This table gives density and volume per atom for 17 crystals that contain zirconium. Calculations done in VASP 6.6.1 at the rVV10 level. Mean atomic mass is not a calculated result. It follows from the formula.

<table>
<tr><th>crystal</th><th>structure</th><th>mean atomic mass (u)</th><th>density (g/cm³)</th><th>volume per atom (Å³)</th></tr>
<tr><td>MgZrO3</td><td>I4/mcm</td><td>33</td><td>4.231</td><td>12.84</td></tr>
<tr><td>ZrGeN2</td><td>R-3m</td><td>48</td><td>5.922</td><td>13.45</td></tr>
<tr><td>ZrIr</td><td>CsCl type</td><td>142</td><td>12.661</td><td>18.59</td></tr>
<tr><td>ZrTiS4</td><td>P-3m1</td><td>45</td><td>3.471</td><td>21.32</td></tr>
<tr><td>ZrGeSnC</td><td>R3m</td><td>74</td><td>5.537</td><td>22.09</td></tr>
<tr><td>ZrS2</td><td>CdI2 type</td><td>52</td><td>3.728</td><td>23.06</td></tr>
<tr><td>Zr3SeS5</td><td>R3</td><td>57</td><td>4.002</td><td>23.65</td></tr>
<tr><td>ZrTiSe4</td><td>P2/m</td><td>76</td><td>5.180</td><td>24.31</td></tr>
<tr><td>ZrWTe2S2</td><td>P3m1</td><td>99</td><td>6.683</td><td>24.61</td></tr>
<tr><td>ZrSeS</td><td>P1</td><td>67</td><td>4.529</td><td>24.72</td></tr>
<tr><td>ZrTe</td><td>Pnma</td><td>109</td><td>7.115</td><td>25.53</td></tr>
<tr><td>Zr3Se5S</td><td>R3</td><td>78</td><td>5.030</td><td>25.70</td></tr>
<tr><td>ZrMo3Te8</td><td>Pm</td><td>117</td><td>7.074</td><td>27.39</td></tr>
<tr><td>ZrWMo2Te8</td><td>Pm</td><td>124</td><td>7.503</td><td>27.44</td></tr>
<tr><td>ZrMoTe4</td><td>P-6m2</td><td>116</td><td>6.633</td><td>29.11</td></tr>
<tr><td>Zr3WTe8</td><td>P-6m2</td><td>123</td><td>6.682</td><td>30.62</td></tr>
<tr><td>ZrTe2</td><td>Pa-3</td><td>115</td><td>6.103</td><td>31.42</td></tr>
</table>

Most crystals here follow one pattern. The larger the volume per atom, the higher the mean atomic mass. A few break it. Compare Zr3Se5S and ZrIr. Zr3Se5S has the larger volume per atom, 25.70 Å³ against 18.59 Å³. But its mean atomic mass is lower, 78 u against 142 u.